Calculated values of degrees of spin polarisation near the Fermi level for crystals that contain manganese

We calculated the degrees of spin polarisation near the Fermi level of 14 crystals that contain manganese with WC as implemented in SIESTA 5.4.2, and the values are collected in the table. Prior to these calculations, the structures were relaxed with PBEsol. The mean atomic mass was not calculated but followed directly from the formula of each crystal.

```
crystal,structure,mean atomic mass (u),degree of spin polarisation (%)
HfMnCo,Imma,97.5,4
VMnBiAs,P3m1,97.4,6
MnCo3Pt2,P4/mmm,103.6,8
MnCoGe,P6_3/mmc,62.2,9
Mn2PtMo,F-43m,100.2,9
MnRh2Sn,Heusler,94.9,11
Mn3Ru3AsP2,P-6,67.2,11
TiMnRh2,Heusler,77.2,18
MnZnGe,P4/nmm,64.3,22
MgMnGe,P4/nmm,50.6,25
MnSn2,I4/mcm,97.5,29
MnFeCo4Ni2,P3m1,58.0,30
Mn3Ga,Pm-3n,58.6,38
Mn2As,P4/nmm,61.6,43
```

The degree of spin polarisation near the Fermi level was highest for Mn2As (43 %) and lowest for HfMnCo (4 %). When the crystals were compared pairwise, the one with the higher degree of spin polarisation near the Fermi level usually had the lower mean atomic mass. For MnSn2 and MnCoGe, the relation was reversed: MnSn2 had the higher degree of spin polarisation near the Fermi level (29 %, compared with 9 %), yet its mean atomic mass (97.5 u) was higher than that of MnCoGe (62.2 u).